Films with (0001) faces: work function and density of states near the Fermi level

The table below lists work function and density of states near the Fermi level for 18 films with (0001) faces. All values are calculated, using LDA in GPAW. All crystal structures come from an earlier relaxation with PBE.

```
crystal       crystal structure                     film  work function (eV)  DOS within 0.2 eV of the Fermi level (states/eV per atom)
Hf3Sb(0001)            P6_3/mmc                    5.2 Å                4.31                                                        1.1
Mg3Au(0001)            P6_3/mmc                   17.2 Å                3.45                                                        0.3
Pt2Rh(0001)                   –  14 Å, Pt at the surface                5.99                                                        2.1
Ti(0001)                    hcp                    9.3 Å                4.58                                                        1.8
FeCo2(0001)                   –  12 Å, Co at the surface                5.31                                                        1.4
FeCoPd(0001)                  –  12 Å, Pd at the surface                5.26                                                        0.9
AgAu2(0001)                   –   7 Å, Au at the surface                5.05                                                        0.3
Tl(0001)                      –  14 Å, Tl at the surface                3.85                                                        0.5
LuSc(0001)                    –  11 Å, Sc at the surface                3.39                                                        2.9
CoCu2(0001)                   –  13 Å, Cu at the surface                4.79                                                        1.0
CoCuAu(0001)                  –  13 Å, Au at the surface                4.97                                                        1.0
Li5Sn2(0001)               R-3m                   13.2 Å                3.42                                                        0.5
LuHf(0001)                    –  11 Å, Hf at the surface                4.19                                                        2.0
In3Pd2(0001)              P-3m1                   16.9 Å                4.42                                                        0.4
Co(0001)               P6_3/mmc                   14.1 Å                5.33                                                        0.9
Au(0001)                    hcp                   17.1 Å                5.35                                                        0.3
Lu(0001)                      –  11 Å, Lu at the surface                3.51                                                        2.3
AuPtRh(0001)                  –  14 Å, Au at the surface                5.41                                                        1.6
```

Group the crystals by whether they contain lutetium. The 3 that do have a mean density of states near the Fermi level of 2.4 states/eV per atom. The others come to 0.9 states/eV per atom. I see no clear link between density of states near the Fermi level and work function in this table.